For 13 single layers, we calculated the minimum direct gap and mean nearest-neighbour distance using PW91 as implemented in GPAW, and the results are collected here.

| crystal | minimum direct gap (eV) | mean nearest-neighbour distance (Å) |
|---|---|---|
| MoSeS | 1.537 | 2.4594 |
| Mo2Te3S | 1.119 | 2.5728 |
| Mg2SnBr6 | 3.230 | 2.7338 |
| Mg2PbBr6 | 3.699 | 2.7386 |
| ScInTeSe2 | 0.929 | 2.7751 |
| TiTeSe | 0.576 | 2.6467 |
| YCl3 | 5.124 | 2.6511 |
| Sc2GeTe2Se2 | 0.773 | 2.7255 |
| Sb2S3 | 1.058 | 2.7236 |
| HfTeSe | 0.776 | 2.7702 |
| WTeSe | 1.335 | 2.6175 |
| SiSnSe3S | 0.538 | 2.4752 |
| ScSbTeSe2 | 0.642 | 2.8230 |

The minimum direct gap does not follow the mean nearest-neighbour distance in any obvious way here. The mean nearest-neighbour distance hardly separates Mg2SnBr6 (2.7338 Å) from Sc2GeTe2Se2 (2.7255 Å), whereas the minimum direct gap does (3.230 eV versus 0.773 eV). The mean nearest-neighbour distance is largest for ScSbTeSe2 (2.8230 Å) and smallest for MoSeS (2.4594 Å).